The table lists the maximum atomic spin moment, work function and mean nearest-neighbour distance of 8 films with (110) faces that contain silicon, calculated with PBEsol in the unnamed code.

| crystal | film | max. spin moment of an atom (μB) | work function (eV) | mean nearest-neighbour distance (Å) |
|---|---|---|---|---|
| Mn2Fe5Si7(110) | 14 Å, Mn at the surface | 1.4 | 4.851 | 2.3494 |
| MnFeCoSi(110) | 8 Å, Fe at the surface | 2.8 | 4.827 | 2.3492 |
| Mn5Al3Co10Si2(110) | 10 Å, Si at the surface | 3.3 | 4.805 | 2.3821 |
| MnCoNiSi(110) | 8 Å, Ni at the surface | 3.5 | 4.840 | 2.3699 |
| MnCoRhSi(110) | 8 Å, Rh at the surface | 3.5 | 4.809 | 2.3938 |
| MnFePdSi(110) | 8 Å, Fe at the surface | 3.5 | 4.762 | 2.4269 |
| Mn2FeCoPd2Si2(110) | 8 Å, Co at the surface | 3.7 | 4.767 | 2.4276 |
| Mn2CrFePd2Si2(110) | 8 Å, Cr at the surface | 3.7 | 4.596 | 2.4706 |

- For the 3 entries that contain palladium, the mean maximum atomic spin moment comes to 3.6 μB. The other entries average 2.9 μB.
- Crystals with a larger maximum atomic spin moment mostly have a larger mean nearest-neighbour distance as well.
- MnFeCoSi(110) and Mn2Fe5Si7(110) run counter to this tendency. The maximum atomic spin moment of MnFeCoSi(110) (2.8 μB) exceeds that of Mn2Fe5Si7(110) (1.4 μB), whereas the mean nearest-neighbour distance of MnFeCoSi(110) (2.3492 Å) is smaller than that of Mn2Fe5Si7(110) (2.3494 Å).